Table of linear thermal expansion coefficient at 300 K, volume per atom and shear modulus: crystals of space group P4/mmm

For this sheet I ran PBEsol calculations in Quantum ESPRESSO 7.5 on 13 crystals of space group P4/mmm. The table gives the resulting linear thermal expansion coefficient at 300 K, volume per atom and shear modulus.

```
crystal  linear thermal expansion at 300 K (×10⁻⁶/K)  volume per atom (Å³)  shear modulus (GPa)
Mg4GePb                                        17.35                  23.9                31.41
ScAlRh2                                         8.89                  14.5                84.61
Na2HF                                          34.85                  12.9                25.48
Y2SbP                                          11.74                  25.4                47.19
CaPbS2                                         14.89                  24.1                34.35
ZrAl                                            9.26                  18.7                59.11
La2AsP                                          9.50                  27.6                44.01
Ca2SeS                                         14.51                  23.8                38.26
ZrInN2                                          9.61                  12.4                81.61
SrCaF4                                         19.45                  14.6                36.99
Y2AsP                                           9.42                  22.9                58.82
SrCaS2                                         14.06                  24.6                37.61
Sc2AsP                                          9.95                  18.9                61.68
```

- The linear thermal expansion coefficient at 300 K ranges from 8.89 ×10⁻⁶/K for ScAlRh2 up to 34.85 ×10⁻⁶/K for Na2HF.
- The linear thermal expansion coefficient at 300 K and the shear modulus tend to move in opposite directions: where the linear thermal expansion coefficient at 300 K is larger, the shear modulus is mostly lower.
- The tendency does not hold for ZrInN2 and ZrAl: although the linear thermal expansion coefficient at 300 K of ZrInN2 (9.61 ×10⁻⁶/K) is larger than that of ZrAl (9.26 ×10⁻⁶/K), the shear modulus of ZrInN2 (81.61 GPa) is higher than that of ZrAl (59.11 GPa).
- In the series Sc2AsP 9.95 ×10⁻⁶/K, Y2AsP 9.42 ×10⁻⁶/K, La2AsP 9.50 ×10⁻⁶/K, one element moves down its group, but the linear thermal expansion coefficient at 300 K does not change in one direction.
- For La2AsP the linear thermal expansion coefficient at 300 K is 9.50 ×10⁻⁶/K, for ZrInN2 it is 9.61 ×10⁻⁶/K, nearly the same value. The shear modulus, in contrast, is 44.01 GPa for La2AsP and 81.61 GPa for ZrInN2.